# Computed distance to the site's neighbours and change in volume per atom for platinum-doped crystals

This table gives the distance to the site's neighbours and change in volume per atom of 10 platinum-doped crystals. All values were calculated with LDA using VASP 6.6.1.

| crystal | crystal structure | defect | mean distance to neighbours (Å) | change in volume (%) |
|---|---|---|---|---|
| Co3NiSi8 | Pmmm | Pt-doped, cell of 24 atoms | 2.443 | 3.14 |
| VMnO4 | Cmmm | Pt-doped, cell of 24 atoms | 1.971 | 2.63 |
| CoNi3Si8 | C2/m | Pt-doped, cell of 36 atoms | 2.448 | 2.00 |
| Cr3Fe3Ir2 | P-6m2 | Pt-doped, cell of 24 atoms | 2.571 | 1.93 |
| Fe7Co | Im-3m | Pt-doped, cell of 32 atoms | 2.480 | 1.87 |
| AlCu3 | Fm-3m | Pt-doped, cell of 32 atoms | 2.539 | 1.20 |
| Al10CoMo | R-3 | Pt-doped, cell of 48 atoms | 2.774 | 1.01 |
| GaCuSe2 | I-42d | Pt-doped, +0.75% biaxial strain in the (001) plane, cell of 32 atoms | 2.438 | 0.99 |
| W | bcc | Pt-doped, cell of 32 atoms | 2.756 | -0.05 |
| Ag | fcc | Pt-doped, cell of 27 atoms | 2.818 | -0.44 |

As a rule, though with some exceptions, I find a smaller distance to the site's neighbours for crystals whose change in volume per atom is larger. For Pt-doped Cr3Fe3Ir2 and Pt-doped GaCuSe2, the trend is reversed: Pt-doped Cr3Fe3Ir2 has the larger change in volume per atom of the two (1.93 % and 0.99 %), but the distance to the site's neighbours of Pt-doped Cr3Fe3Ir2 (2.571 Å) is larger than that of Pt-doped GaCuSe2 (2.438 Å).